### Calculated mean nearest-neighbour distance and energy above the bulk for sheets that contain selenium

Calculated mean nearest-neighbour distance and energy above the bulk for 16 sheets that contain selenium (PBE+D3(BJ), VASP).

```
crystal               form  mean nearest-neighbour distance (Å)  energy above the bulk (J/m²)
NiPtSe2       single layer                                2.371                          0.90
W4Se3S5           2 layers                                2.439                          0.61
Pt2Se3S       single layer                                2.458                          0.65
VSe2              4 layers                                2.469                          0.61
W4Se7S        single layer                                2.494                          0.57
Ga2TeSe       single layer                                2.514                          0.31
Pt4SnSe10         2 layers                                2.531                          0.58
WSe2              3 layers                                2.537                          0.60
PtSn2Se4S2        2 layers                                2.546                          0.41
ZnSnSe2           3 layers                                2.566                          0.43
ZrMoSe4       single layer                                2.584                          0.56
HfSn2Se6      single layer                                2.702                          0.36
ZrHf2Te2Se4   single layer                                2.713                          0.44
ZrHfTe2Se2    single layer                                2.742                          0.46
SnSb2Te2Se2       2 layers                                2.930                          0.52
Bi2Sb4Te6Se3      2 layers                                2.989                          0.43
```

Of all entries, NiPtSe2 shows the highest energy above the bulk (0.90 J/m²) and Ga2TeSe the lowest (0.31 J/m²). On the whole, crystals with a larger mean nearest-neighbour distance have a lower energy above the bulk, though not without exception. The trend fails for SnSb2Te2Se2 and Ga2TeSe. Although the mean nearest-neighbour distance of SnSb2Te2Se2 is larger (2.930 Å, against 2.514 Å), its energy above the bulk is higher, at 0.52 J/m² against 0.31 J/m².